This table holds maximum gap near the Fermi level and defect formation energy of 8 point defects in crystals that contain scandium, all worked out by calculation in VASP with PBEsol.

\begin{tabular}{lrrrr}
\hline
crystal & crystal structure & defect & max. gap near the Fermi level (eV) & defect formation energy (eV) \\
\hline
ScGeBiTe4 & – & Ge-on-Te antisite (next to 3 Bi and 3 Ge), sheet, cell of 28 atoms & 0.780 & 1.72 \\
YSc4N5 & R-3m & N vacancy (site 3 of 3), cell of 29 atoms & 0.444 & 3.22 \\
ScInCu2O4 & R-3m & Cu-on-Sc antisite, cell of 32 atoms & 0.215 & 8.20 \\
YScInN3 & Imm2 & H interstitial, cell of 31 atoms & 1.217 & 1.21 \\
Sc2Ni2BiSb & R3m & Sb-on-Sc antisite (10-fold site), cell of 24 atoms & 0.241 & 2.99 \\
LaLuSc2Se6 & P3m1 & La-on-Sc antisite (site 2 of 2), cell of 30 atoms & 0.806 & -1.08 \\
YSc3InN5 & R3m & Y-on-Sc antisite (site 2 of 3), cell of 30 atoms & 0.416 & 0.52 \\
ScInN2 & P-6m2 & In-on-Sc antisite, cell of 32 atoms & 0.260 & 3.90 \\
\hline
\end{tabular}

Crystals with a larger maximum gap near the Fermi level mostly have a lower defect formation energy. Not every pair follows the tendency. The Ge-on-Te antisite in ScGeBiTe4 has a larger maximum gap near the Fermi level than the Y-on-Sc antisite in YSc3InN5 (0.780 eV and 0.416 eV), but its defect formation energy is higher (1.72 eV and 0.52 eV). The defect formation energy ranges from -1.08 eV for the La-on-Sc antisite in LaLuSc2Se6 to 8.20 eV for the Cu-on-Sc antisite in ScInCu2O4.

Only neutral defects are considered. Atoms added or removed are exchanged with the pure elements.